# Results for sheets that contain sulfur: density of states near the Fermi level and work function

Calculations with r2SCAN in GPAW provided the density of states near the Fermi level and work function of the 11 sheets that contain sulfur collected in the following table. The calculations rest on crystal structures obtained beforehand by relaxation with LDA.

```
crystal  DOS within 0.2 eV of the Fermi level (states/eV per atom)  work function (eV)
NbVS4                                                          0.8               6.107
NbWMoS6                                                        0.3               5.980
VWMoS6                                                         0.4               5.905
TaWMoS6                                                        0.3               5.892
MoSnS4                                                         0.4               5.838
Nb2CS2                                                         0.3               5.689
NbSnS4                                                         0.4               5.626
TiSeS                                                          0.2               5.469
Ti2Se3S                                                        0.2               5.421
NiSBr                                                          0.6               5.353
ReMoS4                                                         0.5               4.598
```

The density of states near the Fermi level does not follow the work function in any recognizable way across the crystals listed. Among the crystals in the table, 3 contain tungsten. Their mean work function is 5.926 eV, compared with 5.513 eV for the remainder. Among the crystals in the table, NbVS4 has the largest work function, at 6.107 eV, and ReMoS4 has the smallest work function, at 4.598 eV.